# Computed mean nearest-neighbour distance and surface energy for films with (001) faces

In a series of MACE 0.3.16 calculations with MACE-MPA-0, the mean nearest-neighbour distance and surface energy were determined for 14 films with (001) faces, and the table summarizes the outcome.

```
crystal,crystal structure,film,mean nearest-neighbour distance (Å),surface energy (J/m²)
Ni3Bi4(001),C2/m,5.4 Å,2.663,0.236
InP(001),rock salt,16.4 Å,2.727,0.244
Sc5PN4(001),I4/m,4.8 Å,2.156,0.778
Ni3Sn4(001),C2/m,10.0 Å,2.581,0.844
TaP4(001),C2/c,11.1 Å,2.255,0.965
MgGeO3(001),Pnma,5.0 Å,1.887,1.084
MgTi2O5(001),Cmcm,10.1 Å,1.858,1.114
FeAsS(001),P2_1/c,7.9 Å,2.214,1.201
HfO2(001),I4_1/amd,10.6 Å,2.072,1.241
PtSi(001),Pnma,5.9 Å,2.447,1.275
SiGeO4(001),P2/c,9.3 Å,1.729,1.297
HfC(001),rock salt,18.6 Å,2.297,2.010
ZrC(001),rock salt,14.0 Å,2.317,2.077
CoIr(001),C2/m,17.3 Å,2.550,2.747
```

The values of mean nearest-neighbour distance give no useful indication of the surface energy within this set of crystals. Ni3Sn4(001) and CoIr(001) have nearly the same mean nearest-neighbour distance, 2.581 Å and 2.550 Å, but clearly different values of surface energy, namely 0.844 J/m² and 2.747 J/m².